**Band gaps of crystals of space group F-43m**

The table holds calculated band gaps. It covers 19 crystals of space group F-43m. The calculations used GLLB-SC in GPAW 26.7.0. Structures: relaxed first with PBE, a separate method. Mean atomic mass comes from the chemical formula alone, not from the calculations.

| crystal | band gap (eV) | mean atomic mass (u) |
|---|---|---|
| MoTeBr | 1.00 | 101.2 |
| Cd8TeSe6S | 1.12 | 95.8 |
| Cd2SeS | 1.62 | 84.0 |
| Y4MgZnSe8 | 1.84 | 76.9 |
| CsRbPtCl6 | 3.53 | 69.6 |
| MoSBr | 1.56 | 69.3 |
| AlCo4CuSe8 | 0.43 | 68.4 |
| KSrHfBiO6 | 3.02 | 61.0 |
| Zn2SeS | 2.54 | 60.4 |
| TlClO4 | 8.62 | 50.6 |
| KSrTiBiO6 | 2.06 | 48.0 |
| HfGe5N8 | 2.46 | 46.7 |
| HfSiO4 | 9.48 | 45.1 |
| Ge5SnN8 | 2.34 | 42.4 |
| CsClO4 | 9.83 | 38.7 |
| SiGe5N8 | 3.62 | 35.9 |
| ZrSiO4 | 9.00 | 30.6 |
| ZnSO4 | 7.63 | 26.9 |
| KClO4 | 9.54 | 23.1 |

The largest band gap belongs to CsClO4, at 9.83 eV. The smallest band gap belongs to AlCo4CuSe8, at 0.43 eV. As a rule, the mean atomic mass is lower where the band gap is larger. The rule is not strict.

Compare CsRbPtCl6 and KSrTiBiO6. The band gap of CsRbPtCl6 is larger: 3.53 eV against 2.06 eV. But its mean atomic mass is higher: 69.6 u against 48.0 u. Crystals that contain oxygen: 8 entries, mean band gap 7.40 eV. All others: mean band gap 2.01 eV.